## Crystals of three elements: calculated maximum zone-centre phonon frequency without LO shift, density and mean nearest-neighbour distance

The maximum zone-centre phonon frequency without LO shift, density and mean nearest-neighbour distance of 10 crystals of three elements were determined by PET-OMat-S+D3(BJ) calculations in UPET 0.3.1 and are presented below.

```json
[
  {"crystal": "CaMgSi", "structure": "Pnma", "max. phonon at Γ, no LO shift (cm⁻¹)": 308, "density (g/cm³)": 2.3, "mean nearest-neighbour distance (Å)": 2.823},
  {"crystal": "Sc5GaN6", "structure": "P4/mmm", "max. phonon at Γ, no LO shift (cm⁻¹)": 698, "density (g/cm³)": 4.8, "mean nearest-neighbour distance (Å)": 2.189},
  {"crystal": "As4Te3S3", "structure": "Cm", "max. phonon at Γ, no LO shift (cm⁻¹)": 300, "density (g/cm³)": 5.4, "mean nearest-neighbour distance (Å)": 2.555},
  {"crystal": "Cd2HgS3", "structure": "I-4m2", "max. phonon at Γ, no LO shift (cm⁻¹)": 280, "density (g/cm³)": 5.7, "mean nearest-neighbour distance (Å)": 2.542},
  {"crystal": "Sb4Te5Se", "structure": "R-3m", "max. phonon at Γ, no LO shift (cm⁻¹)": 180, "density (g/cm³)": 6.5, "mean nearest-neighbour distance (Å)": 3.015},
  {"crystal": "BiSeS", "structure": "C2/m", "max. phonon at Γ, no LO shift (cm⁻¹)": 465, "density (g/cm³)": 7.2, "mean nearest-neighbour distance (Å)": 2.567},
  {"crystal": "Hg2TeSe", "structure": "P-4m2", "max. phonon at Γ, no LO shift (cm⁻¹)": 148, "density (g/cm³)": 7.8, "mean nearest-neighbour distance (Å)": 2.732},
  {"crystal": "TaAlO4", "structure": "R-3m", "max. phonon at Γ, no LO shift (cm⁻¹)": 693, "density (g/cm³)": 7.9, "mean nearest-neighbour distance (Å)": 2.050},
  {"crystal": "HfSnO4", "structure": "Cmmm", "max. phonon at Γ, no LO shift (cm⁻¹)": 754, "density (g/cm³)": 8.0, "mean nearest-neighbour distance (Å)": 2.084},
  {"crystal": "NbRuAs", "structure": "half-Heusler", "max. phonon at Γ, no LO shift (cm⁻¹)": 252, "density (g/cm³)": 8.6, "mean nearest-neighbour distance (Å)": 2.562}
]
```

With some exceptions, the crystals with a higher maximum zone-centre phonon frequency without LO shift show a smaller mean nearest-neighbour distance. One departure from the trend concerns CaMgSi and NbRuAs: the maximum zone-centre phonon frequency without LO shift of CaMgSi is higher (308 cm⁻¹ versus 252 cm⁻¹), yet its mean nearest-neighbour distance (2.823 Å) is larger than that of NbRuAs (2.562 Å). The highest maximum zone-centre phonon frequency without LO shift in the table, 754 cm⁻¹, belongs to HfSnO4, and the lowest, 148 cm⁻¹, to Hg2TeSe.